## Table of change in volume per atom, substitution energy and distance to the site's neighbours: phosphorus-doped crystals

The table lists the change in volume per atom, substitution energy and distance to the site's neighbours of 11 phosphorus-doped crystals, calculated with MACE-MPA-0+D3(BJ) in MACE 0.3.16.

```
crystal    crystal structure                     defect  change in volume (%)  substitution energy (eV)  mean distance to neighbours (Å)
BiSbTe2Se                R3m  P-doped, cell of 35 atoms                  −1.1                       1.3                            2.924
Mg3SeS2                P-3m1  P-doped, cell of 24 atoms                  −0.5                       2.0                            2.575
Sn4Se3S5                  Cm  P-doped, cell of 24 atoms                  −1.4                       1.9                            2.569
MnCdTe2                   Cm  P-doped, cell of 32 atoms                  −2.4                       0.5                            2.428
W3MoS8                 P-6m2  P-doped, cell of 36 atoms                  −0.4                       1.6                            2.415
MoSeS                     Cm  P-doped, cell of 24 atoms                  −0.5                       1.7                            2.405
GeTe2O6               P2_1/c  P-doped, cell of 36 atoms                   1.9                       4.8                            2.387
GeC                     P3m1  P-doped, cell of 30 atoms                   3.5                       0.3                            2.250
Sr3Al2O6              I4/mmm  P-doped, cell of 44 atoms                   4.0                       7.7                            2.231
SnO2                    Pbcn  P-doped, cell of 24 atoms                   6.6                       6.0                            2.203
SiC              zinc blende  P-doped, cell of 54 atoms                  −0.3                       1.2                            1.822
```

The distance to the site's neighbours ranges from 1.822 Å for P-doped SiC to 2.924 Å for P-doped BiSbTe2Se. In most pairs of crystals, the one with the larger change in volume per atom has the smaller distance to the site's neighbours. Compare P-doped BiSbTe2Se and P-doped MnCdTe2: the change in volume per atom is −1.1 % against −2.4 %, so larger for P-doped BiSbTe2Se, but the distance to the site's neighbours of P-doped BiSbTe2Se, 2.924 Å, is larger than the 2.428 Å of P-doped MnCdTe2. Mean distance to the site's neighbours: 2.618 Å for the 4 crystals that contain selenium, 2.248 Å for the rest.

Defects are neutral, and the pure elements serve as the source and sink of atoms.